We now look at 7 crystals of the NiAs type that contain oxygen. Their band gap, density and volume per atom, as given below, come from PBE calculations carried out in the unnamed plane-wave code. The mean atomic mass is not a calculated result. It follows directly from the chemical formula.

```
crystal  band gap (eV)  density (g/cm³)  volume per atom (Å³)  mean atomic mass (u)
BaO               2.56             6.09                 20.91                  76.7
SnO               0.00             6.67                 16.77                  67.4
CaO               3.80             3.27                 14.22                  28.0
PbO               0.18            10.29                 18.00                 111.6
MnO               0.88             5.42                 10.87                  35.5
NiO               0.00             6.61                  9.38                  37.3
IrO               0.00            14.39                 12.01                 104.1
```

There is a general tendency for the band gap to be smaller in crystals whose density is higher. An exception appears with PbO and NiO. The band gap of PbO is larger (0.18 eV, against 0.00 eV for NiO), even though PbO has the higher density (10.29 g/cm³, against 6.61 g/cm³).